# Results of a calculation of distance to the site's neighbours, substitution energy and gap between filled and empty levels for cadmium-doped crystals that contain oxygen

We calculated the distance to the site's neighbours, substitution energy and gap between filled and empty levels of 6 cadmium-doped crystals that contain oxygen with PBEsol as implemented in VASP, and the table that follows reports the values obtained.

```json
[
  {"crystal": "ZnSiO3", "crystal structure": "R32", "defect": "Cd-doped, cell of 40 atoms", "mean distance to neighbours (Å)": 2.10, "substitution energy (eV)": 1.59, "gap between filled and empty levels (eV)": 2.9},
  {"crystal": "AlGaIn2O6", "crystal structure": "P-6m2", "defect": "Cd-doped, cell of 30 atoms", "mean distance to neighbours (Å)": 2.27, "substitution energy (eV)": 3.04, "gap between filled and empty levels (eV)": 0.0},
  {"crystal": "NaScO2", "crystal structure": "R-3m", "defect": "Cd-doped, +4.5% biaxial strain in the (0001) plane, cell of 28 atoms", "mean distance to neighbours (Å)": 2.56, "substitution energy (eV)": 3.21, "gap between filled and empty levels (eV)": 0.0},
  {"crystal": "MgZnO2", "crystal structure": "Cm", "defect": "Cd-doped, cell of 24 atoms", "mean distance to neighbours (Å)": 2.17, "substitution energy (eV)": 3.54, "gap between filled and empty levels (eV)": 1.4},
  {"crystal": "MgZn3O4", "crystal structure": "P3m1", "defect": "Cd-doped, cell of 32 atoms", "mean distance to neighbours (Å)": 2.15, "substitution energy (eV)": 3.62, "gap between filled and empty levels (eV)": 0.9},
  {"crystal": "Li2AlGaO4", "crystal structure": "C2/m", "defect": "Cd-doped, cell of 32 atoms", "mean distance to neighbours (Å)": 2.17, "substitution energy (eV)": 4.82, "gap between filled and empty levels (eV)": 0.0}
]
```

- On the whole, the gap between filled and empty levels is smaller where the distance to the site's neighbours is larger, even if not every pair of crystals follows this pattern.
- An exception to the trend appears when Cd-doped MgZnO2 is compared with Cd-doped MgZn3O4. The distance to the site's neighbours of Cd-doped MgZnO2, 2.17 Å, is larger than that of Cd-doped MgZn3O4, 2.15 Å, and still its gap between filled and empty levels is larger, 1.4 eV against 0.9 eV.
- The mean gap between filled and empty levels amounts to 1.7 eV among the 3 crystals that contain zinc and to 0.0 eV among the remaining ones.

The defects carry no charge, and their energies assume that atoms are exchanged with the pure elements.